**Surface energy, electron affinity and ionisation energy across films that contain antimony**

Listed are 14 films that contain antimony with their surface energy, electron affinity and ionisation energy, as calculated with PBE in GPAW.

| crystal | crystal structure | film | surface energy (J/m²) | electron affinity (eV) | ionisation energy (eV) |
|---|---|---|---|---|---|
| PbSbAsO6(11-20) | P312 | 10.4 Å | 0.700 | 4.73 | 7.194 |
| GaAlSb2(010) | Cm | 4.4 Å | 0.408 | 3.81 | 4.993 |
| Al5GaSb6(010) | Cm | 6.6 Å | 0.583 | 4.75 | 4.837 |
| AlSb(110) | zinc blende | 17.6 Å | 0.554 | 4.11 | 4.825 |
| Al3Ga2Sb5(010) | Cm | 6.6 Å | 0.533 | 4.70 | 4.793 |
| Sb2As2Te3S3(010) | C2/m | 6.0 Å | 0.275 | 4.71 | 4.734 |
| AlGaSbAs(010) | Cm | 10.5 Å | 0.484 | 3.84 | 4.728 |
| AlGa2Sb3(100) | I-4m2 | 8.8 Å | 0.471 | 4.03 | 4.674 |
| GaSb(10-10) | wurtzite | 7.6 Å | 0.370 | 4.03 | 4.590 |
| GeSnSb2Te5(010) | Cm | 12.4 Å | 0.119 | 3.97 | 4.548 |
| Ge2Sb2Te5(010) | Cm | 6.1 Å | 0.078 | 3.80 | 4.546 |
| BiSb(11-20) | R3m | 9.0 Å | 0.284 | 4.22 | 4.375 |
| AgSbTe2(11-20) | R-3m | 4.4 Å | 0.163 | 3.60 | 4.362 |
| GaBSb2(11-20) | R3m | 6.1 Å | 0.339 | 4.00 | 4.038 |

The surface energy is highest for PbSbAsO6(11-20), at 0.700 J/m², and lowest for Ge2Sb2Te5(010), at 0.078 J/m². Crystals with a higher ionisation energy mostly have a higher surface energy.

Against this tendency, GeSnSb2Te5(010) has a higher ionisation energy than GaBSb2(11-20) (4.548 eV against 4.038 eV) and still a lower surface energy (0.119 J/m² against 0.339 J/m²). Likewise, GaAlSb2(010) combines a higher ionisation energy than Al3Ga2Sb5(010) (4.993 eV versus 4.793 eV) with a lower surface energy (0.408 J/m² versus 0.533 J/m²). AlSb(110) and Sb2As2Te3S3(010) match closely in ionisation energy, at 4.825 eV and 4.734 eV, while their surface energy values, 0.554 J/m² and 0.275 J/m², are clearly apart.